Calculated work function, surface energy and density of states near the Fermi level of films that contain lanthanum

The table lists the work function, surface energy and density of states near the Fermi level of 10 films that contain lanthanum, which we calculate with PBEsol in Quantum ESPRESSO.

```json
[
  {"crystal": "LaB6(111)", "crystal structure": "Pm-3m", "film": "11.9 Å", "work function (eV)": 4.0, "surface energy (J/m²)": 1.79, "DOS within 0.2 eV of the Fermi level (states/eV per atom)": 0.122},
  {"crystal": "LaC2(001)", "crystal structure": "I4/mmm", "film": "16.3 Å", "work function (eV)": 4.2, "surface energy (J/m²)": 0.93, "DOS within 0.2 eV of the Fermi level (states/eV per atom)": 0.366},
  {"crystal": "LaCu2Si2(100)", "crystal structure": "I4/mmm", "film": "8.2 Å", "work function (eV)": 3.9, "surface energy (J/m²)": 1.65, "DOS within 0.2 eV of the Fermi level (states/eV per atom)": 0.491},
  {"crystal": "LaZnPd2(10-10)", "crystal structure": "P6_3/mmc", "film": "7.6 Å", "work function (eV)": 3.4, "surface energy (J/m²)": 1.60, "DOS within 0.2 eV of the Fermi level (states/eV per atom)": 0.568},
  {"crystal": "LaAu2(10-11)", "crystal structure": "P6/mmm", "film": "5.4 Å", "work function (eV)": 3.4, "surface energy (J/m²)": 0.86, "DOS within 0.2 eV of the Fermi level (states/eV per atom)": 0.631},
  {"crystal": "La2Al6AuPt(010)", "crystal structure": "Cm", "film": "8.7 Å", "work function (eV)": 4.0, "surface energy (J/m²)": 1.44, "DOS within 0.2 eV of the Fermi level (states/eV per atom)": 0.653},
  {"crystal": "LaO(110)", "crystal structure": "rock salt", "film": "7.2 Å", "work function (eV)": 2.6, "surface energy (J/m²)": 1.48, "DOS within 0.2 eV of the Fermi level (states/eV per atom)": 0.784},
  {"crystal": "LaCu2(11-20)", "crystal structure": "P6/mmm", "film": "8.5 Å", "work function (eV)": 3.5, "surface energy (J/m²)": 1.31, "DOS within 0.2 eV of the Fermi level (states/eV per atom)": 0.852},
  {"crystal": "LaSi(001)", "crystal structure": "Pnma", "film": "12.0 Å", "work function (eV)": 3.2, "surface energy (J/m²)": 1.21, "DOS within 0.2 eV of the Fermi level (states/eV per atom)": 0.935},
  {"crystal": "LaAu(110)", "crystal structure": "CsCl type", "film": "5.3 Å", "work function (eV)": 2.8, "surface energy (J/m²)": 0.82, "DOS within 0.2 eV of the Fermi level (states/eV per atom)": 1.161}
]
```

Crystals with a higher density of states near the Fermi level mostly have a smaller work function. The tendency does not hold for La2Al6AuPt(010) and LaZnPd2(10-10). Although La2Al6AuPt(010) has the higher density of states near the Fermi level of the two, 0.653 states/eV per atom against 0.568 states/eV per atom, its work function of 4.0 eV is larger than the 3.4 eV of LaZnPd2(10-10). LaO(110) gives the smallest work function we find in this table, 2.6 eV, while LaC2(001) gives the largest work function, 4.2 eV.